Band gaps for crystals that contain sodium

The following 11 crystals that contain sodium are listed with their band gaps, as calculated in VASP 6.6.1 with PBE+rVV10L. Before these calculations, all structures had been relaxed with PBEsol. The column of mean atomic mass follows directly from each formula.

```
crystal      structure  band gap (eV)  mean atomic mass (u)
NaAuTe4           P2/c          0.231                121.73
NaCu3Ag2Cl6       P31m          0.585                 53.51
NaAgI2O6            Pc          2.124                 48.07
Na2Cu3AgCl6       P31m          0.802                 46.43
NaAgF2          P4/mmm          0.339                 42.21
NaCuCl2           P3m1          0.977                 39.36
NaNbO3             R3m          2.482                 32.78
Na3AgF4          Pm-3m          1.115                 31.60
Na2ScAgF6        Fm-3m          1.739                 31.28
KNaMgF4           I4mm          6.074                 23.20
NaF          rock salt          6.155                 20.99
```

Band gap: maximum 6.155 eV (NaF), minimum 0.231 eV (NaAuTe4). Crystals with a larger band gap mostly have a lower mean atomic mass. Compare NaAgI2O6 and NaCuCl2: band gap 2.124 eV against 0.977 eV, mean atomic mass 48.07 u against 39.36 u. Here the larger band gap comes with a mean atomic mass that is higher. The same departure occurs for NaNbO3 relative to Na2ScAgF6: with band gap at 2.482 eV against 1.739 eV, the mean atomic mass of NaNbO3 is higher, at 32.78 u against 31.28 u. The mean band gap is 1.117 eV among the 6 crystals that contain silver and 3.184 eV among the others.